# Table: net spin moment per atom, lattice parameter c and lattice parameter b for crystals of space group Fmm2 that contain boron

Runs with PBE in VASP give the net spin moment per atom, lattice parameter c and lattice parameter b of 11 crystals of space group Fmm2 that contain boron shown below.

| crystal | net moment per atom (μB) | c (Å) | b (Å) |
|---|---|---|---|
| MnFe2NiB2 | 0.987 | 7.1467 | 7.155 |
| Fe2CoNiB2 | 0.820 | 7.2272 | 7.021 |
| Fe2NiPtB2 | 0.740 | 7.5130 | 7.251 |
| MnCoNi2B2 | 0.496 | 7.0352 | 7.239 |
| Mn3CoB2 | 0.473 | 7.1626 | 7.067 |
| Co3NiB2 | 0.450 | 7.0258 | 7.059 |
| FePt3B2 | 0.434 | 7.4672 | 7.779 |
| FePd3B2 | 0.427 | 7.5441 | 7.673 |
| FeNi3B2 | 0.346 | 7.0695 | 7.126 |
| CoNi2PtB2 | 0.165 | 7.3190 | 7.224 |
| CoNi3B2 | 0.146 | 7.0429 | 7.038 |

The table shows no consistent connection between net spin moment per atom and lattice parameter b.

Not every crystal here is known to be makeable. Calculations of this kind cannot settle that, and some of the structures exist only on paper.